We calculated the electron affinity, ionisation energy and minimum direct gap of 6 films with (11-20) faces with PBEsol+D3(BJ). The runs were done in Quantum ESPRESSO. The table below collects the results. Before computing these properties, we relaxed each structure with PBE.

```
crystal          crystal structure                    film  electron affinity (eV)  ionisation energy (eV)  minimum direct gap (eV)
CsMgCl3(11-20)                   –  7 Å, Cl at the surface                    2.01                   6.781                     4.78
CsMgICl2(11-20)                  –   7 Å, I at the surface                    2.50                   5.995                     3.50
ZnCdSeS(11-20)                 R3m                   8.2 Å                    4.25                   5.883                     1.64
Al5AsP4(11-20)                 R3m                   7.9 Å                    4.41                   5.663                     1.46
CsNaCl2(11-20)                R-3m                  11.1 Å                    1.48                   5.621                     4.15
CsMgHCl2(11-20)                  –   7 Å, H at the surface                    1.15                   5.340                     4.19
```

We observe an inverse trend between the minimum direct gap and the electron affinity. Exceptions may occur. An exception appears for CsMgCl3(11-20) and CsNaCl2(11-20). Their minimum direct gaps are 4.78 eV and 4.15 eV, so the minimum direct gap of CsMgCl3(11-20) is larger. Their electron affinities are 2.01 eV and 1.48 eV, so the electron affinity of CsMgCl3(11-20) is larger. CsMgCl3(11-20) has the largest minimum direct gap in the table, at 4.78 eV. Al5AsP4(11-20) has the smallest, at 1.46 eV.